Below are 10 crystals of space group P312 with their density, formation energy and volume per atom, each calculated with PBEsol using GPAW.

```
crystal	density (g/cm³)	formation energy (eV/atom)	volume per atom (Å³)
Si3GeO8	2.414	-2.46	16.33
BaNaVF6	3.663	-3.16	16.38
KPtS6I	3.785	0.06	26.98
TaNbAl10	4.689	-0.18	16.04
Ti3O	5.002	-1.47	13.25
Al10WMo	5.003	-0.20	15.20
PbSbAsO6	6.737	-1.38	13.69
Nb6CN2	8.302	-0.95	13.28
InAg5BiO6	8.425	-0.63	14.54
Ru6CN2	10.702	0.30	11.15
```

In most pairs of crystals, the one with the higher density has the smaller volume per atom. One exception involves InAg5BiO6 and Ti3O. The density of InAg5BiO6 (8.425 g/cm³) exceeds that of Ti3O (5.002 g/cm³), while its volume per atom (14.54 Å³) is larger than that of Ti3O (13.25 Å³). Ti3O packs its atoms more closely, yet InAg5BiO6 has the higher density. The reason is the heavier atoms of InAg5BiO6, with a mean atomic mass of 74 u compared with 40 u.